# The density and volume per atom of crystals that contain nitrogen from calculation

The table lists the density and volume per atom of 11 crystals that contain nitrogen, calculated with PBEsol in VASP. The column for mean atomic mass followed from the composition alone and did not depend on the calculations.

| crystal | structure | mean atomic mass (u) | density (g/cm³) | volume per atom (Å³) |
|---|---|---|---|---|
| H4NF | P6_3mc | 6.17 | 1.0 | 9.89 |
| C3N4 | R3m | 13.15 | 2.4 | 9.16 |
| Sc3AlN4 | P-43m | 27.23 | 3.4 | 13.25 |
| NaFeN | P6_3mc | 30.95 | 4.1 | 12.44 |
| GaAlN2 | Cc | 31.18 | 4.8 | 10.90 |
| GaN | P6_3mc | 41.87 | 6.1 | 11.35 |
| GaAs3N4 | P-43m | 43.81 | 5.1 | 14.15 |
| Ga2PN | R3m | 46.11 | 4.9 | 15.74 |
| GaInN2 | P3m1 | 53.14 | 6.6 | 13.39 |
| TiIN | Pmmn | 62.92 | 5.0 | 20.69 |
| Ta4N3 | I4/mmm | 109.40 | 15.6 | 11.61 |

A higher mean atomic mass was, as a rule, accompanied by a higher density. Against this tendency, the mean atomic mass of Ga2PN (46.11 u) exceeded that of GaN (41.87 u), while the density of Ga2PN, at 4.9 g/cm³, was lower than that of GaN, at 6.1 g/cm³. Ga2PN had heavier atoms than GaN but was nevertheless less dense. The reason was the volume per atom, which was 15.74 Å³ for Ga2PN and 11.35 Å³ for GaN. Density being mean atomic mass over volume per atom, the larger volume outweighed the heavier atoms. Among these crystals, the density was highest for Ta4N3, with 15.6 g/cm³, and lowest for H4NF, with 1.0 g/cm³.